The table below lists the band gap, surface energy, work function and mean nearest-neighbour distance of 6 films with (001) faces that contain zinc, as I calculated them with PBEsol in VASP 6.6.1.

```
crystal         crystal structure    film  band gap (eV)  surface energy (J/m²)  work function (eV)  mean nearest-neighbour distance (Å)
Ti2Zn(001)                 I4/mmm  10.7 Å            0.0                  2.505                4.11                               2.7009
Zn2Cu5(001)                  C2/m   5.8 Å            0.0                  1.722                4.47                               2.4488
Zn2Ni3Sn2(001)               C2/m  14.1 Å            0.0                  1.314                4.31                               2.4493
Zn2Al3(001)                  C2/m   6.0 Å            0.0                  1.068                4.26                               2.7459
Mg2Zn(001)                   C2/m   7.1 Å            0.0                  0.821                3.79                               2.7518
ZnSnSb2(001)                P-4m2   4.7 Å            0.0                  0.229                4.66                               2.8806
```

The surface energy of Ti2Zn(001), 2.505 J/m², is the highest in the table, and that of ZnSnSb2(001), 0.229 J/m², is the lowest. In most pairs of crystals, the one with the larger mean nearest-neighbour distance has the lower surface energy. The tendency does not hold for Ti2Zn(001) and Zn2Cu5(001). The mean nearest-neighbour distance of Ti2Zn(001) is larger (2.7009 Å against 2.4488 Å), but its surface energy (2.505 J/m²) is higher than that of Zn2Cu5(001) (1.722 J/m²).